For 8 crystals of four elements, the band gaps were calculated in the unnamed code with B3LYP. The results are tabulated here. The crystal structures were relaxed beforehand with r2SCAN. The column of mean atomic mass comes from the chemical formula alone.

```json
[
  {"crystal": "Zr2Si3GeO12 (P2)", "band gap (eV)": 6.4, "mean atomic mass (u)": 29.52},
  {"crystal": "Na2La2Zr3O10 (I4/mmm)", "band gap (eV)": 5.3, "mean atomic mass (u)": 44.56},
  {"crystal": "WMoSn2O10 (Pm)", "band gap (eV)": 3.0, "mean atomic mass (u)": 48.37},
  {"crystal": "Na2La2Sn3O10 (I4/mmm)", "band gap (eV)": 3.8, "mean atomic mass (u)": 49.41},
  {"crystal": "Ba3Zr2SnO9 (Cmmm)", "band gap (eV)": 5.6, "mean atomic mass (u)": 57.14},
  {"crystal": "LaHfNO2 (Pmma)", "band gap (eV)": 2.8, "mean atomic mass (u)": 72.68},
  {"crystal": "Zn3Cd2Te3Se2 (Cm)", "band gap (eV)": 1.9, "mean atomic mass (u)": 96.17},
  {"crystal": "Cd2Pb3Te3Se2 (Cm)", "band gap (eV)": 1.9, "mean atomic mass (u)": 138.72}
]
```

A higher mean atomic mass mostly goes with a smaller band gap in this table. Compare Ba3Zr2SnO9 and WMoSn2O10: mean atomic mass 57.14 u against 48.37 u, band gap 5.6 eV against 3.0 eV. Despite the higher mean atomic mass, Ba3Zr2SnO9 has the larger band gap. The 3 crystals that contain zirconium have a mean band gap of 5.8 eV, the others one of 2.7 eV.